Calculated band gap and ionisation energy of films that contain oxygen

For 15 films that contain oxygen, the band gap and ionisation energy were calculated with r2SCAN. The calculations were run in VASP, and the results are collected in the table. The calculations were done on structures that had previously been relaxed with PBEsol.

| crystal | crystal structure | film | band gap (eV) | ionisation energy (eV) |
|---|---|---|---|---|
| MgHfTiO5(100) | C2/m | 10.0 Å | 2.967 | 7.627 |
| KLaTiO4(100) | P4/nmm | 5.7 Å | 2.713 | 4.453 |
| Si5S2O8(001) | – | 9 Å, S at the surface | 3.414 | 7.368 |
| CoAgO2(11-20) | R-3m | 7.1 Å | 0.145 | 4.711 |
| AlNO4(100) | P2_1 | 11.6 Å | 2.360 | 7.722 |
| Hf3SiO8(010) | Cmmm | 9.9 Å | 2.698 | 7.450 |
| TaInO4(010) | P2/c | 5.8 Å | 3.462 | 7.457 |
| MgZn3O4(11-20) | P3m1 | 4.9 Å | 2.330 | 6.009 |
| ZrSiO4(100) | I-4m2 | 9.3 Å | 3.254 | 5.600 |
| MgWO4(001) | P2/c | 9.9 Å | 3.578 | 7.515 |
| ZrHfO4(110) | I4_1/a | 7.1 Å | 4.064 | 6.082 |
| Mg3Zn2O5(001) | Immm | 22.5 Å | 1.882 | 4.432 |
| Lu2Si2O7(110) | C2/m | 10.6 Å | 4.707 | 6.932 |
| CdO(11-20) | wurtzite | 3.6 Å | 1.585 | 6.210 |
| GeSnO4(001) | P2_1/c | 10.2 Å | 1.532 | 7.633 |

For AlNO4(100), an ionisation energy of 7.722 eV is calculated, which is the highest in the table. The lowest ionisation energy is that of Mg3Zn2O5(001), 4.432 eV. When the band gap and the ionisation energy are compared across the table, no consistent relation is found.